## Computed density and volume per atom for a set of crystals of space group P4/mmm that contain lead

For 14 crystals of space group P4/mmm that contain lead, the density and volume per atom were computed with LDA. The program used was CP2K 2026.2. The table summarises the results. Only the mean atomic mass is not a calculated quantity here, as it follows from the formula.

| crystal | mean atomic mass (u) | density (g/cm³) | volume per atom (Å³) |
|---|---|---|---|
| SnPb3Te4 | 156.34 | 8.19 | 31.716 |
| ZnPbSeS | 95.90 | 7.42 | 21.476 |
| SnPb3Se4 | 132.02 | 8.23 | 26.640 |
| Y6GaPbB2 | 83.20 | 5.91 | 23.385 |
| HgPbF6 | 65.22 | 5.50 | 19.695 |
| SnPbSe2 | 120.96 | 7.65 | 26.268 |
| SnPbTeS | 121.39 | 7.25 | 27.799 |
| SnPb3S4 | 108.57 | 7.49 | 24.075 |
| Pb2TeS | 143.51 | 8.37 | 28.481 |
| Mg4SiPb | 55.42 | 3.94 | 23.345 |
| MgPbSeS | 85.63 | 6.24 | 22.774 |
| LaPbS2 | 102.56 | 6.90 | 24.666 |
| CaPb | 123.64 | 7.56 | 27.161 |
| CuPbBi2 | 172.18 | 11.48 | 24.904 |

Of the crystals in the table, SnPb3Te4 has the largest volume per atom, 31.716 Å³, and HgPbF6 has the smallest, 19.695 Å³. The table suggests a connection between volume per atom and mean atomic mass. Crystals with a larger volume per atom usually show a higher mean atomic mass as well. The trend does not hold for SnPbTeS and CuPbBi2. Although the volume per atom of SnPbTeS is larger (27.799 Å³ compared with 24.904 Å³), its mean atomic mass of 121.39 u is lower than the 172.18 u of CuPbBi2. One more exception can be observed. Here Y6GaPbB2 shows a larger volume per atom than ZnPbSeS, with 23.385 Å³ against 21.476 Å³, while the mean atomic mass of Y6GaPbB2 (83.20 u) is lower than that of ZnPbSeS (95.90 u). In the series SnPb3S4 24.075 Å³, SnPb3Se4 26.640 Å³, SnPb3Te4 31.716 Å³, a single element is replaced by the next one down its group, and each replacement raises the volume per atom. Because LDA usually gives slightly smaller volumes than are measured, the densities it gives are slightly too high.